## Crystals that contain silicon: calculated effective electron mass, minimum direct gap and mean nearest-neighbour distance

Table 1 lists the effective electron mass, minimum direct gap and mean nearest-neighbour distance of 17 crystals that contain silicon. I calculated all values with AM05 in SIESTA 5.4.2.

```
crystal,structure,electron mass (mₑ),minimum direct gap (eV),mean nearest-neighbour distance (Å)
In2CdSiO6,R-3,0.192,1.28,1.92
SiCO4,F-43m,1.070,6.16,1.41
ZnSiN2,P3m1,0.247,0.83,1.78
SiO2,rutile,0.470,5.20,1.77
Si2GeSnO8,Cmm2,0.295,1.89,1.83
CaSiO3,cubic perovskite,0.410,4.64,1.94
Ag4SiGeS6,P1,0.170,0.75,2.28
HfSi2GeO8,Cm,0.555,3.56,1.81
Li4SiGeS6,P1,1.383,2.55,2.24
ZrSi3O8,Fmm2,1.371,5.34,1.65
ZrSi2GeO8,Cmm2,0.434,2.08,1.83
SiGeSn2O8,Pmmm,0.180,0.47,1.92
SiGe2SnO8,P3m1,0.391,2.23,1.70
SnSiO4,Pnc2,0.256,2.13,1.80
Zn4SiS6,Cc,0.242,1.71,2.26
Si3SnO8,P3m1,1.024,2.90,1.65
Mg3ZnSi2O8,R-3m,0.337,3.61,1.79
```

- On the whole, the minimum direct gap rises with the effective electron mass: where the effective electron mass is larger, the minimum direct gap is mostly larger too.
- This does not hold for Li4SiGeS6 and SiO2. Although Li4SiGeS6 has the larger effective electron mass (1.383 mₑ against 0.470 mₑ), its minimum direct gap (2.55 eV) is smaller than that of SiO2 (5.20 eV).
- Although the effective electron mass is almost equal for Li4SiGeS6 (1.383 mₑ) and ZrSi3O8 (1.371 mₑ), the minimum direct gap is 2.55 eV for the former and 5.34 eV for the latter.
- The calculated effective electron mass is smallest for Ag4SiGeS6, with 0.170 mₑ, and largest for Li4SiGeS6, with 1.383 mₑ.